The 11 point defects in crystals that contain oxygen in the table below are compared by their gap between filled and empty levels and change in volume per atom. Every entry is a calculated value, obtained with PBEsol as implemented in the unnamed plane-wave code.

```json
[
  {"crystal": "TiO2", "crystal structure": "Pbcn", "defect": "P-doped, cell of 24 atoms", "gap between filled and empty levels (eV)": 0.024, "change in volume (%)": 8.75},
  {"crystal": "GeO2", "crystal structure": "rutile", "defect": "25% Se", "gap between filled and empty levels (eV)": 1.362, "change in volume (%)": 6.29},
  {"crystal": "CaZnC2O6", "crystal structure": "R-3", "defect": "Al-doped, cell of 40 atoms", "gap between filled and empty levels (eV)": 0.000, "change in volume (%)": 1.26},
  {"crystal": "MgAlInO4", "crystal structure": "R3m", "defect": "Si-doped, cell of 28 atoms", "gap between filled and empty levels (eV)": 0.000, "change in volume (%)": 1.13},
  {"crystal": "Mg2V2O7", "crystal structure": "C2/m", "defect": "F-doped, cell of 33 atoms", "gap between filled and empty levels (eV)": 0.109, "change in volume (%)": 0.64},
  {"crystal": "K2BrClO6", "crystal structure": "R3m", "defect": "I-doped, cell of 40 atoms", "gap between filled and empty levels (eV)": 3.554, "change in volume (%)": 0.63},
  {"crystal": "ZrO2", "crystal structure": "P2_1/c", "defect": "Sn-doped, cell of 24 atoms", "gap between filled and empty levels (eV)": 3.294, "change in volume (%)": 0.24},
  {"crystal": "MgGeO3", "crystal structure": "R-3", "defect": "Cu-doped, cell of 40 atoms", "gap between filled and empty levels (eV)": 0.000, "change in volume (%)": 0.03},
  {"crystal": "La3NbO7", "crystal structure": "Pnma", "defect": "Eu-doped, cell of 44 atoms", "gap between filled and empty levels (eV)": 0.213, "change in volume (%)": -0.48},
  {"crystal": "BaNi2As2O8", "crystal structure": "R-3", "defect": "P-doped, cell of 52 atoms", "gap between filled and empty levels (eV)": 1.038, "change in volume (%)": -0.91},
  {"crystal": "ZnSnO3", "crystal structure": "R-3", "defect": "Fe-doped, cell of 40 atoms", "gap between filled and empty levels (eV)": 0.000, "change in volume (%)": -1.63}
]
```

Among these crystals, P-doped TiO2 has the largest change in volume per atom, at 8.75 %, and Fe-doped ZnSnO3 the smallest, at −1.63 %. Within this set, change in volume per atom and gap between filled and empty levels vary without an evident link. Similar changes in volume per atom of 0.64 % and 0.63 % conceal a clear difference in gap between filled and empty levels between F-doped Mg2V2O7 and I-doped K2BrClO6: 0.109 eV compared with 3.554 eV.